We report the calculated density of states near the Fermi level and work function of 8 films with (001) faces. All values come from r2SCAN+rVV10 runs in VASP. Prior relaxation of the structures used PBEsol.

| crystal | crystal structure | film | DOS within 0.2 eV of the Fermi level (states/eV per atom) | work function (eV) |
|---|---|---|---|---|
| HfTi4N5(001) | Immm | 22.7 Å | 0.4 | 3.0 |
| Hf2NbN3(001) | Cmcm | 4.5 Å | 0.4 | 3.2 |
| Ti3Sn(001) | Cmcm | 9.4 Å | 1.2 | 4.4 |
| Li2Pt3B(001) | P4_332 | 5.1 Å | 0.3 | 4.4 |
| ReSi(001) | P2_13 | 7.1 Å | 0.7 | 4.7 |
| Pd3B(001) | Pnma | 4.8 Å | 0.3 | 4.9 |
| CuS2(001) | Pa-3 | 11.4 Å | 0.4 | 5.3 |
| Pt2Mo(001) | – | 12 Å, Pt at the surface | 0.8 | 5.6 |

Knowing the density of states near the Fermi level of a crystal in this table says little about its work function.